## Calculated mean nearest-neighbour distance, maximum atomic spin moment and formation energy for crystals that contain vanadium

Below are 15 crystals that contain vanadium. For each one, the table shows the mean nearest-neighbour distance, maximum atomic spin moment and formation energy that come out of our LDA calculations in SIESTA 5.4.2.

```json
[
  {"crystal": "VPO4 (Cmmm)", "mean nearest-neighbour distance (Å)": 1.7341, "max. spin moment of an atom (μB)": 1.1, "formation energy (eV/atom)": -2.53},
  {"crystal": "VSiO4 (I4_1md)", "mean nearest-neighbour distance (Å)": 1.7730, "max. spin moment of an atom (μB)": 1.0, "formation energy (eV/atom)": -3.02},
  {"crystal": "V2MnCrO7 (C2)", "mean nearest-neighbour distance (Å)": 1.7882, "max. spin moment of an atom (μB)": 4.1, "formation energy (eV/atom)": -2.51},
  {"crystal": "HfV3O8 (C2/m)", "mean nearest-neighbour distance (Å)": 1.9073, "max. spin moment of an atom (μB)": 1.0, "formation energy (eV/atom)": -3.16},
  {"crystal": "HfVO4 (I-4m2)", "mean nearest-neighbour distance (Å)": 1.9301, "max. spin moment of an atom (μB)": 0.9, "formation energy (eV/atom)": -3.29},
  {"crystal": "Hf2TiVO8 (Imm2)", "mean nearest-neighbour distance (Å)": 1.9335, "max. spin moment of an atom (μB)": 0.8, "formation energy (eV/atom)": -3.52},
  {"crystal": "Hf2TiVO8 (C222)", "mean nearest-neighbour distance (Å)": 1.9375, "max. spin moment of an atom (μB)": 0.8, "formation energy (eV/atom)": -3.56},
  {"crystal": "NbVIr2O8 (Pmmm)", "mean nearest-neighbour distance (Å)": 1.9442, "max. spin moment of an atom (μB)": 0.7, "formation energy (eV/atom)": -2.08},
  {"crystal": "VSn3O8 (Immm)", "mean nearest-neighbour distance (Å)": 1.9690, "max. spin moment of an atom (μB)": 0.9, "formation energy (eV/atom)": -2.10},
  {"crystal": "VSnO2 (R-3m)", "mean nearest-neighbour distance (Å)": 2.0866, "max. spin moment of an atom (μB)": 1.7, "formation energy (eV/atom)": -1.98},
  {"crystal": "Ti2NbVSe8 (Pmmm)", "mean nearest-neighbour distance (Å)": 2.4704, "max. spin moment of an atom (μB)": 0.7, "formation energy (eV/atom)": -0.83},
  {"crystal": "VTe2 (CdI2 type)", "mean nearest-neighbour distance (Å)": 2.6659, "max. spin moment of an atom (μB)": 0.4, "formation energy (eV/atom)": -0.28},
  {"crystal": "VSn2Te3SeS2 (P3m1)", "mean nearest-neighbour distance (Å)": 2.6776, "max. spin moment of an atom (μB)": 1.4, "formation energy (eV/atom)": -0.33},
  {"crystal": "VPtTe4 (P2/m)", "mean nearest-neighbour distance (Å)": 2.6881, "max. spin moment of an atom (μB)": 1.7, "formation energy (eV/atom)": -0.21},
  {"crystal": "VSbTe4 (P-6m2)", "mean nearest-neighbour distance (Å)": 2.8717, "max. spin moment of an atom (μB)": 0.9, "formation energy (eV/atom)": -0.06}
]
```

If we compare any two crystals, the one with the higher formation energy most often has the larger mean nearest-neighbour distance as well. Not every pair follows it. VPO4 has a formation energy of -2.53 eV/atom and Hf2TiVO8 (C222) one of -3.56 eV/atom, but the mean nearest-neighbour distance of VPO4 is 1.7341 Å, which is smaller than the 1.9375 Å of Hf2TiVO8 (C222).